This entry covers 17 crystals that contain indium. Their band gaps were calculated with GLLB-SC, using GPAW. All calculations start from structures that had been relaxed with r2SCAN. Unlike the other columns, the mean atomic mass follows directly from the formula.

| crystal | structure | mean atomic mass (u) | band gap (eV) |
|---|---|---|---|
| ScInO3 | P3m1 | 42 | 4.278 |
| Al3InP4 | Pmm2 | 40 | 2.645 |
| GaInO3 | R3c | 47 | 3.688 |
| GaInS3 | R3c | 56 | 1.244 |
| Y2ScIn3N6 | C2 | 54 | 2.442 |
| InAlN2 | Pna2_1 | 42 | 2.907 |
| InAlSb2 | I-42d | 96 | 1.209 |
| AlIn2Sb3 | P3m1 | 104 | 0.521 |
| AlInP2 | P3m1 | 51 | 2.510 |
| Cs2LiInCl6 | R-3m | 60 | 6.014 |
| YInN2 | P2_1/m | 58 | 1.503 |
| Y3ScIn2N6 | Pmmm | 52 | 1.300 |
| AlIn3As2P2 | Amm2 | 73 | 1.325 |
| YSc2InN4 | C2/m | 44 | 2.594 |
| AlGa4In3P8 | Pm | 56 | 1.905 |
| Al3Ga2InN6 | Cm | 35 | 3.432 |
| Sr2VInO6 | Fm-3m | 44 | 3.181 |

The band gap is largest for Cs2LiInCl6, with 6.014 eV. It is smallest for AlIn2Sb3, with 0.521 eV. Where the band gap is larger, the mean atomic mass is mostly lower.

Compare Cs2LiInCl6 with YSc2InN4. The band gap of Cs2LiInCl6 is larger, at 6.014 eV versus 2.594 eV. Its mean atomic mass, at 60 u versus 44 u, is higher all the same. The 3 crystals that contain oxygen have a mean band gap of 3.716 eV. The others have a mean of 2.254 eV.